Computed bulk modulus and lattice parameter b of crystals of space group P2/m that contain nitrogen

Calculations with PET-MAD-S 1.6 in UPET 0.3.1 supplied the bulk modulus and lattice parameter b of the 15 crystals of space group P2/m that contain nitrogen shown in the table.

| crystal | bulk modulus (GPa) | b (Å) |
|---|---|---|
| NbMo3N4 | 288 | 2.871 |
| ZrMo3N4 | 278 | 2.931 |
| ZrHfMo2N4 | 276 | 3.003 |
| Ta2Mo2CN | 262 | 3.033 |
| HfTiNb2N4 | 247 | 3.093 |
| ScAl2GaN4 | 243 | 2.971 |
| YAl2InN4 | 207 | 3.136 |
| Ti8CN3 | 196 | 3.043 |
| YGa2InN4 | 195 | 3.219 |
| YSc8GaN10 | 194 | 3.182 |
| YSc5N6 | 183 | 3.221 |
| Y2ScAlN4 | 175 | 3.256 |
| Y6ScGaN8 | 158 | 3.375 |
| Y6ScInN8 | 156 | 3.418 |
| La4H2N3F | 78 | 3.975 |

- The bulk modulus ranges from 78 GPa for La4H2N3F to 288 GPa for NbMo3N4.
- A larger lattice parameter b tends to go with a lower bulk modulus, although not in every case.
- Ta2Mo2CN has a larger lattice parameter b than ScAl2GaN4 (3.033 Å against 2.971 Å), yet its bulk modulus is higher, at 262 GPa against 243 GPa.
- Of the entries, 4 contain molybdenum. Their bulk modulus averages 276 GPa, against 185 GPa for the others.